We calculate the formation energy, density of states near the Fermi level and volume per atom of 14 crystals that contain tungsten with PW91, using VASP 6.6.1, and collect the results in the table below.

| crystal | formation energy (eV/atom) | DOS within 0.2 eV of the Fermi level (states/eV per atom) | volume per atom (Å³) |
|---|---|---|---|
| WBiSb (Pmn2_1) | 0.5564 | 0.51 | 25.7 |
| HfW2 (cubic Laves) | -0.1751 | 0.43 | 18.5 |
| Ta3W (P4/mmm) | -0.0412 | 1.10 | 17.7 |
| ZrW2Mo (P2/m) | 0.0711 | 0.77 | 17.1 |
| Ti3W (P4/mmm) | 0.0550 | 1.82 | 16.8 |
| WMoGe (R3m) | 0.2857 | 0.56 | 16.2 |
| W5Mo (Cmmm) | 0.0019 | 0.52 | 16.2 |
| W2Mo (Fmmm) | 0.0006 | 0.53 | 16.1 |
| WMo3 (P4/mmm) | -0.0040 | 0.55 | 15.9 |
| TiAl6W (Cmmm) | -0.3044 | 0.24 | 15.4 |
| HfTiWC (P-6m2) | -0.2225 | 0.98 | 15.3 |
| WMoC (R3m) | -0.0712 | 0.51 | 12.5 |
| ZrWN2 (R-3m) | -0.8392 | 0.47 | 11.1 |
| NbCrW3N5 (P3m1) | -0.3848 | 0.60 | 10.1 |

As the volume per atom rises, the formation energy tends to rise too. The tendency breaks for HfW2 and WMoGe. With 18.5 Å³ against 16.2 Å³, the volume per atom of HfW2 is larger, yet its formation energy (-0.1751 eV/atom) is lower than that of WMoGe (0.2857 eV/atom). Of all entries, WBiSb shows the largest volume per atom (25.7 Å³) and NbCrW3N5 the smallest (10.1 Å³).